# Calculated density of states near the Fermi level and work function for films with (10-10) faces

The table lists 16 films with (10-10) faces. For each, it gives the density of states near the Fermi level and work function. All values were calculated with r2SCAN in VASP.

```
crystal             crystal structure    film  DOS within 0.2 eV of the Fermi level (states/eV per atom)  work function (eV)
Ir(10-10)                         hcp   9.4 Å                                                        1.1                 5.6
CoS(10-10)                  NiAs type  11.4 Å                                                        0.7                 5.3
NiCuSb2(10-10)                  P-3m1  10.5 Å                                                        0.4                 4.6
TaN(10-10)                      P-62m   7.5 Å                                                        0.4                 4.5
TiPdGe(10-10)                   P-62m  13.2 Å                                                        0.4                 4.4
Ti3Sn(10-10)                 P6_3/mmc  10.1 Å                                                        1.4                 4.3
FeCo8Ni3(10-10)                 P-31m   3.7 Å                                                        0.9                 4.3
CuSn(10-10)                 NiAs type   7.1 Å                                                        0.5                 4.3
Mo2C(10-10)                     P-31m   4.5 Å                                                        0.9                 4.2
NbMo2(10-10)                    P-3m1   7.7 Å                                                        0.8                 4.0
Ti3Al2Mo(10-10)                 P-3m1  15.4 Å                                                        0.6                 4.0
HfAlNi(10-10)                   P-62m  11.8 Å                                                        0.5                 4.0
ZrOs2(10-10)                 P6_3/mmc  13.4 Å                                                        1.1                 3.9
Zn5Au(10-10)                    P-62m  16.5 Å                                                        0.2                 3.8
Mg2Pb(10-10)                CdI2 type  11.7 Å                                                        0.4                 3.6
Zr3Ti3SiGe2(10-10)              P-62m   6.1 Å                                                        1.2                 3.6
```

There is no clear trend between the density of states near the Fermi level and the work function. High and low values are mixed.